Calculations with LDA in GPAW gave minimum direct gaps for 7 crystals of space group Pna2_1. The results are listed below. Unlike the other values, the mean atomic mass is fixed by the formula.

| crystal | minimum direct gap (eV) | mean atomic mass (u) |
|---|---|---|
| ZnGeN2 | 2.0 | 41.51 |
| ScInN2 | 2.3 | 46.95 |
| MgSiN2 | 4.8 | 20.10 |
| LiGaO2 | 3.2 | 27.17 |
| MgGeN2 | 3.0 | 31.24 |
| MoO3 | 1.5 | 35.99 |
| NaNbO3 | 2.4 | 32.78 |

Sorted by mean atomic mass, the crystals show a mostly falling minimum direct gap. A crystal with a higher mean atomic mass usually has a smaller minimum direct gap. Compare ScInN2 and MoO3. For ScInN2, the mean atomic mass is 46.95 u, for MoO3 it is 35.99 u. So the mean atomic mass of ScInN2 is higher. But the minimum direct gap of ScInN2, 2.3 eV, is larger than that of MoO3, 1.5 eV. The minimum direct gap is largest for MgSiN2 (4.8 eV) and smallest for MoO3 (1.5 eV).